This table holds the effective electron mass, effective hole mass and mean nearest-neighbour distance for 13 crystals of three elements. None of it is measured: the numbers were computed with vdW-DF-cx, using SIESTA.

| crystal | electron mass (mₑ) | hole mass (mₑ) | mean nearest-neighbour distance (Å) |
|---|---|---|---|
| Cu2CN2 (I4/mmm) | 0.61 | 0.81 | 1.6006 |
| Mg2Zn3O5 (I-4m2) | 0.24 | 0.97 | 1.9868 |
| Ca2Zn5O7 (R3m) | 0.23 | 0.96 | 2.0015 |
| MgSn3O4 (P4mm) | 0.43 | 1.15 | 2.1671 |
| InBiO3 (C2/m) | 0.28 | 0.94 | 2.1965 |
| ZrNCl (R-3m) | 0.86 | 0.92 | 2.3337 |
| GaInS2 (P-6m2) | 0.15 | 0.32 | 2.4618 |
| YClO (P4/nmm) | 0.57 | 0.96 | 2.4986 |
| WTeS (R3m) | 0.47 | 0.81 | 2.5410 |
| Ag3SI (R3) | 0.18 | 0.88 | 2.6238 |
| NaLi2As (Heusler) | 0.29 | 0.28 | 2.8057 |
| Na4Br3F (Pm-3m) | 0.37 | 1.88 | 2.9045 |
| KPbCl3 (cubic perovskite) | 0.25 | 0.17 | 3.0183 |

Plotting the effective electron mass against the effective hole mass for this set gives no clear pattern.